**Formation energy, density and mean nearest-neighbour distance of crystals that contain tellurium from calculation**

For 19 crystals that contain tellurium, the following table gives the formation energy, density and mean nearest-neighbour distance. These values come from calculations with PBE, carried out in VASP 6.6.1. Unlike the other columns, the mean atomic mass is not computed from the calculations. It is fixed by the formula alone.

```
crystal               mean atomic mass (u)  formation energy (eV/atom)  density (g/cm³)  mean nearest-neighbour distance (Å)
Pb3Te2Se (P-3m1)                     159.3                     -0.4596              7.9                                 3.20
CdPbTe2 (R-3m)                       143.7                     -0.3410              7.5                                 3.13
In8Te3Se2S3 (P4mm)                    97.2                     -0.1222              6.4                                 3.08
Sn5Te4S (I4/mmm)                     113.6                     -0.2789              6.0                                 3.07
Ge2BiSb3Te8 (R3m)                    124.3                      0.0011              6.6                                 3.02
GaAuTe2 (P4/mmm)                     130.5                     -0.1413              8.7                                 2.91
Ga3InTe4 (I-42m)                     104.3                     -0.2210              5.8                                 2.90
Mn2Cd2Te3Se (P3m1)                    99.6                     -0.2057              6.5                                 2.89
ZrTe (Pnma)                          109.4                     -0.8803              7.3                                 2.89
Cd4Te2SeS (P2/m)                     102.0                     -0.3503              6.7                                 2.89
Cd4Hg3Te6Se (R3m)                    135.4                     -0.3446              6.3                                 2.83
Sc2GeTe4 (R-3m)                       96.1                     -0.2899              4.9                                 2.82
MnSnTe3 (R3)                         111.3                     -0.1496              6.3                                 2.78
Cd6Te3Se2S (C2)                      103.9                     -0.3644              6.5                                 2.76
Mg2Zn3Te5 (R3m)                       88.3                     -0.6117              4.7                                 2.71
Cd6TeSe2S3 (P3m1)                     88.0                     -0.5761              5.1                                 2.62
Zn2CdHgTe2Se2 (Cmm2)                 107.1                     -0.4432              6.0                                 2.62
Na4TeO5 (P-1)                         30.0                     -1.5451              3.9                                 2.11
MoTeO6 (Pmm2)                         39.9                     -1.2989              4.7                                 1.86
```

Of all the crystals in the table, GaAuTe2 has the highest density, at 8.7 g/cm³, whereas Na4TeO5 has the lowest density, at 3.9 g/cm³. If we order the crystals by mean atomic mass, we see that those with a higher mean atomic mass mostly also have a higher density, though not in every case. A counterexample is provided by Sn5Te4S, whose mean atomic mass of 113.6 u is higher than the 102.0 u of Cd4Te2SeS, while its density (6.0 g/cm³) is nevertheless lower than the 6.7 g/cm³ of Cd4Te2SeS. The heavier atoms of Sn5Te4S would on their own raise its density, yet Sn5Te4S is still less dense than Cd4Te2SeS. This follows entirely from the space its atoms occupy: the volume per atom is 31.4 Å³, while that of Cd4Te2SeS is 25.4 Å³. As density equals the mean atomic mass divided by the volume per atom, the greater volume outweighs the greater mass.